Calculated formation energy, minimum direct gap and mean nearest-neighbour distance for crystals of three elements

We calculated the formation energy, minimum direct gap and mean nearest-neighbour distance of 11 crystals of three elements with PBE+D4, using CP2K. The results are collected in the table.

```
crystal,structure,formation energy (eV/atom),minimum direct gap (eV),mean nearest-neighbour distance (Å)
CaCdI4,P2/m,-1.4588,2.367,3.041
BiSbS3,R3m,-0.3788,0.249,2.754
AgBiCl4,C2/m,-0.8901,1.694,2.727
In3AsP2,Imm2,-0.1927,0.181,2.572
Al2AsP,Cm,-0.5100,1.831,2.393
KAgO,I4/mmm,-0.7383,1.671,2.283
GaBAs2,R3m,0.0545,0.269,2.179
Mg3ZnO4,P-6m2,-2.4101,2.703,2.019
LiAuO2,C2/c,-0.8776,1.453,1.991
LuGaO3,Cm,-2.5480,2.574,1.898
CaSO4,F-43m,-2.0400,5.092,1.614
```

As a tendency, a higher formation energy went with a smaller minimum direct gap in this table. The trend did not hold for Al2AsP and LiAuO2: Al2AsP had the higher formation energy (−0.5100 eV/atom, against −0.8776 eV/atom for LiAuO2), but its minimum direct gap, 1.831 eV, was larger than that of LiAuO2, 1.453 eV.